**Crystals that contain beryllium: minimum optical phonon frequency and shear modulus**

The table below lists the minimum optical phonon frequency and shear modulus of 13 crystals that contain beryllium, as calculated with MACE-MPA-0+D3(BJ) in MACE. The column for mean atomic mass follows from the formula of each crystal and does not depend on the calculations.

```
crystal       structure  min. optical phonon at Γ (cm⁻¹)  mean atomic mass (u)  shear modulus (GPa)
Zn3Be2Se2S3         R3m                            46.47                  46.8                34.67
Be4CdTe4S          Imm2                            55.54                  69.1                32.74
BeSnAs2             R3m                            66.17                  69.4                30.63
Zn3Be2HgS6         P3m1                            20.48                  50.6                29.39
BeCdSeS            P3m1                            64.96                  58.1                24.95
Zn3BeCd4S8           Pm                            34.05                  57.0                22.09
BeSnS2               Cm                           118.51                  48.0                20.37
BeCd2HgS4          Pmm2                            26.67                  70.3                19.73
Zn2Be3Cd2Te7        R3m                            17.08                  91.1                19.60
BeCd3Se2S2         Cmm2                            40.86                  71.0                19.20
Zn3BeCd4Se8          Pm                            23.74                  80.4                18.54
BeHg4Te5           Imm2                            13.75                 144.9                14.32
BeCd2HgTe4         Pmm2                            19.02                 118.1                13.94
```

As a rule, those crystals whose minimum optical phonon frequency is higher have a mean atomic mass that is lower. Not every crystal fits. BeSnAs2 has a higher minimum optical phonon frequency than Zn3Be2HgS6 (66.17 cm⁻¹ against 20.48 cm⁻¹), but a higher mean atomic mass (69.4 u against 50.6 u).

Of all the entries, BeSnS2 shows the highest minimum optical phonon frequency (118.51 cm⁻¹) and BeHg4Te5 the lowest (13.75 cm⁻¹). Those 4 crystals in the table that contain mercury average 19.98 cm⁻¹ in minimum optical phonon frequency, while the others average 51.93 cm⁻¹.